11 point defects in crystals that contain nickel, change in volume per atom and distance to the site's neighbours. All values calculated with MACE-MPA-0 in MACE 0.3.16.

```
crystal       crystal structure                      defect  change in volume (%)  mean distance to neighbours (Å)
MnNi2Sn                 Heusler                      25% Mg                  1.15                            2.676
NiPd                      P-3m1                    8.33% Cu                 -1.08                            2.682
InNi2SbO6                    R3                    12.5% Zn                  0.36                            2.145
Fe3Co2Ni7                  Pmm2                    7.14% Pt                  2.23                            2.570
SrNi2Ge                P6_3/mmc  Cu-doped, cell of 32 atoms                  0.10                            2.484
CoNi3Si8                 P4/mmm  Al-doped, cell of 48 atoms                  1.72                            2.516
NiS                   NiAs type                    16.7% Cr                  1.93                            2.465
Al3CoNiCu                  Amm2  Pt-doped, cell of 24 atoms                  1.97                            2.588
Ni5Pt3Si2Ge2               P3m1                    16.7% Zn                 -2.18                            2.643
NiAs2                      Pnnm                    12.5% Al                  3.03                            2.559
Ca2NiN2                  I4/mmm  Pd-doped, cell of 30 atoms                  0.82                            1.985
```

Distance to the site's neighbours: maximum 2.682 Å (NiPd with 8.33% Cu), minimum 1.985 Å (Pd-doped Ca2NiN2). No clear connection between distance to the site's neighbours and change in volume per atom is apparent here. MnNi2Sn with 25% Mg and NiPd with 8.33% Cu have nearly the same distance to the site's neighbours (2.676 Å and 2.682 Å) but clearly different changes in volume per atom (1.15 % and -1.08 %).